Calculations with MACE-MPA-0+D3(BJ) in MACE gave the Young's modulus, mean nearest-neighbour distance and Poisson's ratio of 11 crystals that contain phosphorus shown in the table.

| crystal | structure | Young's modulus (GPa) | mean nearest-neighbour distance (Å) | Poisson's ratio |
|---|---|---|---|---|
| GaB3PN3 | Cm | 115.6 | 1.55 | 0.27 |
| GaP3O9 | Cc | 117.7 | 1.55 | 0.19 |
| Al2AsPO8 | I-4 | 44.0 | 1.64 | 0.12 |
| Al4GaP5 | Imm2 | 112.6 | 2.36 | 0.31 |
| Zn2PI | P3m1 | 26.5 | 2.41 | 0.39 |
| Al4SbAs2P | P3m1 | 88.2 | 2.44 | 0.32 |
| Ga4SbAs2P | P3m1 | 85.9 | 2.45 | 0.29 |
| Al2GaIn5Sb2P6 | Pm | 59.4 | 2.50 | 0.35 |
| InP | wurtzite | 73.8 | 2.56 | 0.32 |
| In3As2P | Cmc2_1 | 65.8 | 2.58 | 0.33 |
| In4SbAs2P | P3m1 | 53.9 | 2.64 | 0.34 |

The data show a general tendency for mean nearest-neighbour distance to increase as Poisson's ratio increases. One exception: Poisson's ratio is 0.39 for Zn2PI and 0.32 for InP, while mean nearest-neighbour distance is 2.41 Å for Zn2PI and 2.56 Å for InP, so the mean nearest-neighbour distance of Zn2PI is smaller despite its higher Poisson's ratio. Poisson's ratio: maximum 0.39 for Zn2PI, minimum 0.12 for Al2AsPO8. Series with one element changing down a group: Al4SbAs2P 0.32, Ga4SbAs2P 0.29, In4SbAs2P 0.34. Poisson's ratio is not monotonic.